# Crystals of four elements: density of states near the Fermi level and volume per atom

Below are 12 crystals of four elements. For each one the table gives the density of states near the Fermi level and volume per atom, as calculated with PBE in GPAW.

```
crystal	structure	DOS within 0.2 eV of the Fermi level (states/eV per atom)	volume per atom (Å³)
TaNb2CN2	P3m1	0.42	11.092
Sr2OsGeO6	Fm-3m	0.39	12.093
Ti3Co3Si2Ge	P-62m	0.77	13.296
Ti2TaMoSi4	Pmm2	0.44	15.164
TiTaW2Si4	Pmm2	0.44	15.268
TiTa2NbRu4	Cmmm	0.92	15.634
GaCu2Ag4Si	R-3m	0.28	15.739
Al4SbPN2	P3m1	0.21	16.419
Hf4ZnPbC2	P-6m2	0.39	17.410
SrCaCu2Se4	P4/mmm	0.31	24.419
Ba2TaAlSe6	P4/mmm	0.22	26.892
GaAuTeS	R3m	0.13	26.977
```

- Of all entries, TiTa2NbRu4 has the highest density of states near the Fermi level at 0.92 states/eV per atom, and GaAuTeS has the lowest density of states near the Fermi level at 0.13 states/eV per atom.
- A larger volume per atom mostly comes with a lower density of states near the Fermi level in this table, though not in every case.
- Exceptions exist. Take TiTa2NbRu4: its volume per atom, 15.634 Å³, is larger than that of TaNb2CN2, 11.092 Å³. Yet its density of states near the Fermi level, 0.92 states/eV per atom, is higher than that of TaNb2CN2, 0.42 states/eV per atom.
- A similar volume per atom does not guarantee a similar density of states near the Fermi level. For TiTa2NbRu4 the values are 15.634 Å³ and 0.92 states/eV per atom, for GaCu2Ag4Si they are 15.739 Å³ and 0.28 states/eV per atom.
- A mean density of states near the Fermi level of 0.64 states/eV per atom applies to the 4 crystals that contain titanium, against 0.29 states/eV per atom for all other entries.